The table lists formation energy, volume per atom and elastic constant C11 for 14 crystals that contain cadmium. All values were calculated with SevenNet-0 in SevenNet.

```
crystal,structure,formation energy (eV/atom),volume per atom (Å³),C11 (GPa)
Cd2AsBr,P3m1,-0.40,33.4,43
Mg2CdAu,Heusler,-0.37,19.3,65
CdHgS2,P3m1,-0.38,26.7,67
MgCd5Se3S3,P3m1,-0.75,27.6,67
AlGa3Cd4As4S4,R3m,-0.51,24.7,74
CdSiAs2,I-42d,-0.14,25.0,79
CaLi4CdSi2,R-3m,-0.24,16.8,82
CdSnS3,R32,-0.38,22.9,98
TiCd2,P6_3/mmc,0.15,20.0,99
YCdPd,P-62m,-0.71,22.1,103
Zn4CdS5,I-4m2,-0.77,21.3,111
Ba3Mg2CdB3O9F3,R3,-2.82,14.5,111
Sc2Cd3O6,R3m,-2.11,14.9,165
Sc2Zn2CdO6,R3m,-2.28,13.3,202
```

The highest elastic constant C11 in the table is that of Sc2Zn2CdO6, 202 GPa. The lowest is that of Cd2AsBr, 43 GPa. As a rule, the elastic constant C11 is lower in crystals whose volume per atom is larger. The tendency does not hold for every pair. For CdSiAs2, the volume per atom is larger than for Mg2CdAu (25.0 Å³ and 19.3 Å³), but the elastic constant C11 is higher (79 GPa and 65 GPa). The mean elastic constant C11 is 159 GPa for the 3 crystals that contain oxygen and 81 GPa for all others.